# Computed bulk modulus and minimum optical phonon frequency for crystals that contain arsenic

Below are 10 crystals that contain arsenic. Their bulk modulus and minimum optical phonon frequency were calculated with GFN1-xTB. The program was tblite 0.8.0.

```
crystal      structure  bulk modulus (GPa)  min. optical phonon at Γ (cm⁻¹)
Ga4SbAs3         P-43m               56.93                            48.26
AlGa2As2P           Pm               57.29                            44.94
AlGa2As3            Cm               58.40                            44.65
Al2Ga4As3P3         Pm               61.92                            49.84
In4AsP3             Cm               63.62                            32.78
In6AsP5             R3               64.93                            40.95
Ga2InAsP2        I-4m2               69.61                            61.41
Al6As3P2N         P31m               70.73                            68.97
B4As2PN            R3m              186.52                           109.95
B2AsN             P3m1              231.14                           202.24
```

As a rule, a higher minimum optical phonon frequency goes with a higher bulk modulus in this table. Not every pair follows the trend. For Ga4SbAs3, the minimum optical phonon frequency is 48.26 cm⁻¹ and the bulk modulus is 56.93 GPa. For In4AsP3, they are 32.78 cm⁻¹ and 63.62 GPa. So Ga4SbAs3 has the higher minimum optical phonon frequency but the lower bulk modulus.